Below you will find 16 crystals that contain platinum, together with their density, formation energy and mean nearest-neighbour distance. These numbers were calculated using VASP 6.6.1 and PBEsol. The mean atomic mass is fixed by the formula alone, so it does not depend on the calculations.

```json
[
  {"crystal": "NiPd2PtSi3Ge (Pm)", "mean atomic mass (u)": 77.9, "density (g/cm³)": 9.049, "formation energy (eV/atom)": -0.597, "mean nearest-neighbour distance (Å)": 2.38},
  {"crystal": "CuAuPt4Sn2 (Amm2)", "mean atomic mass (u)": 159.8, "density (g/cm³)": 16.444, "formation energy (eV/atom)": -0.261, "mean nearest-neighbour distance (Å)": 2.75},
  {"crystal": "PtI2 (P2_1/c)", "mean atomic mass (u)": 149.6, "density (g/cm³)": 7.836, "formation energy (eV/atom)": -0.348, "mean nearest-neighbour distance (Å)": 2.59},
  {"crystal": "YFeNi3Pt (P-6m2)", "mean atomic mass (u)": 86.0, "density (g/cm³)": 9.968, "formation energy (eV/atom)": -0.334, "mean nearest-neighbour distance (Å)": 2.50},
  {"crystal": "Co2PtRuSi8 (P4/mmm)", "mean atomic mass (u)": 53.2, "density (g/cm³)": 6.390, "formation energy (eV/atom)": -0.516, "mean nearest-neighbour distance (Å)": 2.33},
  {"crystal": "Ni4Pt4Si5Ge3 (Pm)", "mean atomic mass (u)": 85.8, "density (g/cm³)": 10.268, "formation energy (eV/atom)": -0.582, "mean nearest-neighbour distance (Å)": 2.36},
  {"crystal": "GaPt7 (Fm-3m)", "mean atomic mass (u)": 179.4, "density (g/cm³)": 20.011, "formation energy (eV/atom)": -0.224, "mean nearest-neighbour distance (Å)": 2.76},
  {"crystal": "Al2Ni2CuPt (P-4m2)", "mean atomic mass (u)": 71.7, "density (g/cm³)": 7.931, "formation energy (eV/atom)": -0.176, "mean nearest-neighbour distance (Å)": 2.42},
  {"crystal": "Pt10Si2SnPb (Pmmm)", "mean atomic mass (u)": 166.6, "density (g/cm³)": 17.329, "formation energy (eV/atom)": -0.475, "mean nearest-neighbour distance (Å)": 2.54},
  {"crystal": "ZnCdPt2 (P4/mmm)", "mean atomic mass (u)": 142.0, "density (g/cm³)": 15.386, "formation energy (eV/atom)": -0.444, "mean nearest-neighbour distance (Å)": 2.69},
  {"crystal": "Co4PdPt2Rh (P2/m)", "mean atomic mass (u)": 104.4, "density (g/cm³)": 13.568, "formation energy (eV/atom)": 0.031, "mean nearest-neighbour distance (Å)": 2.59},
  {"crystal": "CuPt2W (P4/mmm)", "mean atomic mass (u)": 159.4, "density (g/cm³)": 18.674, "formation energy (eV/atom)": -0.281, "mean nearest-neighbour distance (Å)": 2.68},
  {"crystal": "PtSeS (P2_1/c)", "mean atomic mass (u)": 102.0, "density (g/cm³)": 7.857, "formation energy (eV/atom)": -0.293, "mean nearest-neighbour distance (Å)": 2.29},
  {"crystal": "ErPt2Si2 (I4/mmm)", "mean atomic mass (u)": 122.7, "density (g/cm³)": 12.161, "formation energy (eV/atom)": -1.050, "mean nearest-neighbour distance (Å)": 2.53},
  {"crystal": "NiCu2Pt (Pmm2)", "mean atomic mass (u)": 95.2, "density (g/cm³)": 13.026, "formation energy (eV/atom)": -0.052, "mean nearest-neighbour distance (Å)": 2.51},
  {"crystal": "MnGaPt2 (Heusler)", "mean atomic mass (u)": 128.7, "density (g/cm³)": 14.812, "formation energy (eV/atom)": -0.439, "mean nearest-neighbour distance (Å)": 2.66}
]
```

In most cases, a crystal whose mean nearest-neighbour distance is larger also has a higher mean atomic mass. Compare Al2Ni2CuPt with PtSeS. Although Al2Ni2CuPt has the larger mean nearest-neighbour distance of the two (2.42 Å and 2.29 Å), its mean atomic mass of 71.7 u is lower than the 102.0 u of PtSeS. The largest mean nearest-neighbour distance in this table is that of GaPt7, 2.76 Å, while the smallest is that of PtSeS, 2.29 Å. A calculation like this says nothing about whether all of these crystals can be made. Some exist only on paper.